Calculations with PBEsol in the unnamed plane-wave code give the shear modulus, effective electron mass, density and Poisson's ratio of the 6 crystals that contain platinum listed below.

```
crystal      structure  shear modulus (GPa)  electron mass (mₑ)  density (g/cm³)  Poisson's ratio
Ti4Pt4SiGe3      P-43m                66.69               0.554             9.85            0.327
Mg2Pt3O8        P6_3mc                56.16               1.326             8.60            0.321
Cs2PtH3F3         Fmm2                 7.22               1.597             5.10            0.314
Ca2PtO4           Pbam                59.28               0.991             6.51            0.300
Sc4PdPt3Sb4      P-43m                56.86               0.969             8.99            0.297
PtSnS4            Imma                28.70               0.438             5.58            0.237
```

Ti4Pt4SiGe3 has the highest shear modulus in the table, 66.69 GPa, and Cs2PtH3F3 has the lowest, at 7.22 GPa. There is a tendency for the density to be higher in crystals whose shear modulus is higher. Ca2PtO4 and Mg2Pt3O8 go against the tendency. With 59.28 GPa against 56.16 GPa, the shear modulus of Ca2PtO4 is higher, while its density, 6.51 g/cm³, is lower than that of Mg2Pt3O8, 8.60 g/cm³.